# Point defects in crystals that contain oxygen and their outward shift of the neighbours, maximum gap near the Fermi level and maximum shift of a host atom

Listed here are 7 point defects in crystals that contain oxygen together with their outward shift of the neighbours, maximum gap near the Fermi level and maximum shift of a host atom, each value having been calculated at the PBE level in VASP 6.6.1.

```
crystal	crystal structure	defect	mean outward shift of neighbours (Å)	max. gap near the Fermi level (eV)	max. shift of a host atom (Å)
Cs2TiGe3O9	P6_3/m	Ge vacancy, cell of 29 atoms	0.28	1.76	0.7
CuScO2	R-3m	Cu vacancy, cell of 27 atoms	0.06	2.53	0.1
SiGeO4	Cmmm	Si-on-Ge antisite, cell of 24 atoms	-0.07	2.77	0.1
Si2N2O	Cmc2_1	N vacancy, cell of 29 atoms	-0.08	1.73	0.3
ZnCdSn2O6	R3	Zn-on-Cd antisite, cell of 40 atoms	-0.09	1.07	0.1
Cs3As5O9	P31m	As vacancy (site 2 of 2), cell of 33 atoms	-0.10	2.47	1.2
SiO2	P6_322	O vacancy (site 2 of 2), cell of 35 atoms	-0.36	5.33	0.4
```

Knowing the maximum gap near the Fermi level of a crystal in the table gives little indication of its outward shift of the neighbours.